## Formation energy and minimum direct gap of crystals that contain barium

Listed here are 18 crystals that contain barium together with their formation energy and minimum direct gap, which were obtained from r2SCAN calculations in the unnamed plane-wave code.

```
crystal        structure  formation energy (eV/atom)  minimum direct gap (eV)
Ba3SrH6Se12N2        P-6                       −0.59                    0.502
Ba2Na4SrCaBi4       C2/m                       −0.88                    0.626
BaNaP              P-62m                       −0.98                    1.257
Ba2CdAs2          Cmc2_1                       −1.17                    0.779
Ba2HfSe2S2        I4/mmm                       −2.21                    1.025
BaS             P6_3/mmc                       −2.31                    3.017
Cs2Ba2Br3Cl3        Pmm2                       −2.48                    4.847
BaHfSn2O7           Imma                       −2.51                    2.877
Ba4MgO5             I4/m                       −2.61                    2.702
Ba2TaBiO6           Pmm2                       −2.64                    2.659
BaTi2SnO7           Imma                       −2.76                    1.711
Ba2ZrPbO6          Fm-3m                       −2.77                    2.834
BaSc2SnO6            R32                       −2.90                    1.857
BaCaHfTiO6         F-43m                       −3.46                    2.976
Ba3HfTi2O9          Cmmm                       −3.48                    2.614
BaSrZrHfO6          Pmmm                       −3.60                    4.054
Ba4Zr3HfO12       P4/mmm                       −3.61                    3.974
Ba2ZrHfO6          Fm-3m                       −3.63                    3.937
```

There is a general tendency for the formation energy to be lower where the minimum direct gap is larger. Compared with Ba3HfTi2O9, Cs2Ba2Br3Cl3 has a larger minimum direct gap (4.847 eV vs. 2.614 eV) and still a higher formation energy (−2.48 eV/atom vs. −3.48 eV/atom), contrary to the trend. A mean minimum direct gap of 3.700 eV is found for the 4 entries that contain zirconium, while the remaining entries give 2.103 eV. Of all entries, Ba3SrH6Se12N2 has the smallest minimum direct gap at 0.502 eV, whereas Cs2Ba2Br3Cl3 reaches 4.847 eV, the largest minimum direct gap listed.